Calculations with the unnamed code at the r2SCAN level yielded the substitution energy and maximum gap near the Fermi level reported below for 10 point defects in crystals that contain cadmium.

| crystal | crystal structure | defect | substitution energy (eV) | max. gap near the Fermi level (eV) |
|---|---|---|---|---|
| MgZn2Cd2S5 | R3m | Se-doped, cell of 40 atoms | 0.48 | 2.07 |
| Cd2AsP3 | C2 | In-doped, cell of 24 atoms | 0.59 | 0.62 |
| Cd5S4O | I-4m2 | Te-doped, cell of 30 atoms | 0.90 | 1.01 |
| CdAs2 | I4_122 | Hf-doped, cell of 24 atoms | 0.94 | 0.22 |
| CdCu2SnSe4 | I-42m | Bi-doped, cell of 32 atoms | 1.03 | 0.31 |
| Zn2CdTe3 | P3m1 | Cu-doped, cell of 24 atoms | 1.30 | 1.30 |
| CdHgS2 | Pna2_1 | P-doped, cell of 32 atoms | 2.06 | 0.64 |
| MgCd2Se3 | Cmc2_1 | In-doped, cell of 24 atoms | 2.49 | 1.31 |
| MgCdSeS | Pmm2 | P-doped, cell of 32 atoms | 2.96 | 1.31 |
| CdSiN2 | Pna2_1 | C-doped, cell of 32 atoms | 3.42 | 0.98 |

No systematic connection between the substitution energy and the maximum gap near the Fermi level is apparent in these data. The substitution energy is highest for C-doped CdSiN2 (3.42 eV) and lowest for Se-doped MgZn2Cd2S5 (0.48 eV). All defects are neutral, and their energies refer to atoms exchanged with the pure elements.